### The layer spacing and mean nearest-neighbour distance of sheets that contain tungsten from calculation

The layer spacing and mean nearest-neighbour distance reported here for 18 sheets that contain tungsten are calculated values. I obtained them with PET-MAD-S 1.6+D3(BJ), as implemented in UPET, and list them in the table.

```
crystal         form  layer spacing (Å)  mean nearest-neighbour distance (Å)
WMoTe2Se2   2 layers               6.80                                2.610
W2TeSe3     2 layers               6.61                                2.557
WSe2        5 layers               6.61                                2.529
WMoSe4      2 layers               6.58                                2.522
WMoTe2S2    2 layers               6.64                                2.511
WMo3Se7S    2 layers               6.53                                2.494
W2SnSe2S4   2 layers               6.28                                2.461
WSeS        4 layers               6.35                                2.450
WMoSe2S2    2 layers               6.38                                2.446
W3TeS5      2 layers               6.49                                2.439
W2Mo2Se3S5  2 layers               6.32                                2.430
W4TeS7      2 layers               6.44                                2.429
W2MoSe2S4   2 layers               6.30                                2.429
W4SeS7      2 layers               6.20                                2.416
WS2         3 layers               6.14                                2.408
W3MoS8      2 layers               6.14                                2.406
WMo2S6      2 layers               6.13                                2.404
WMoO4       3 layers               5.17                                2.012
```

Of the crystals in the table, WMoTe2Se2 has the largest layer spacing, 6.80 Å, and WMoO4 has the smallest, 5.17 Å. I observe a general tendency for the layer spacing to be larger in crystals whose mean nearest-neighbour distance is larger, with some exceptions. This does not hold for W2SnSe2S4 and W4TeS7. Although W2SnSe2S4 has the larger mean nearest-neighbour distance (2.461 Å against 2.429 Å), its layer spacing (6.28 Å) is smaller than that of W4TeS7 (6.44 Å).